This table summarizes mean nearest-neighbour distance and layer spacing of 14 sheets that contain chlorine, as computed at the PET-OMAD-S+D3(BJ) level with UPET.

```
crystal	form	mean nearest-neighbour distance (Å)	layer spacing (Å)
AlClO	3 layers	2.004	7.606
Zn2NCl	2 layers	2.027	6.357
ZnCl2	5 layers	2.260	5.210
AlCl3	3 layers	2.313	5.691
LiGaCl4	2 layers	2.358	5.628
MgZnCl4	2 layers	2.447	5.697
MgCl2	3 layers	2.481	5.700
YScCl6	2 layers	2.489	5.764
MgCdCl4	2 layers	2.514	5.687
MgCd2Cl6	3 layers	2.522	5.677
Mg3ICl5	2 layers	2.522	6.091
CdCl2	parallel, Cl over Cd	2.614	5.693
YCl3	2 layers	2.616	5.797
CaCl2	parallel, Cl over Ca	2.707	5.468
```

No clear relation between mean nearest-neighbour distance and layer spacing is apparent in this table. The largest mean nearest-neighbour distance in the table belongs to CaCl2 (2.707 Å), the smallest to AlClO (2.004 Å).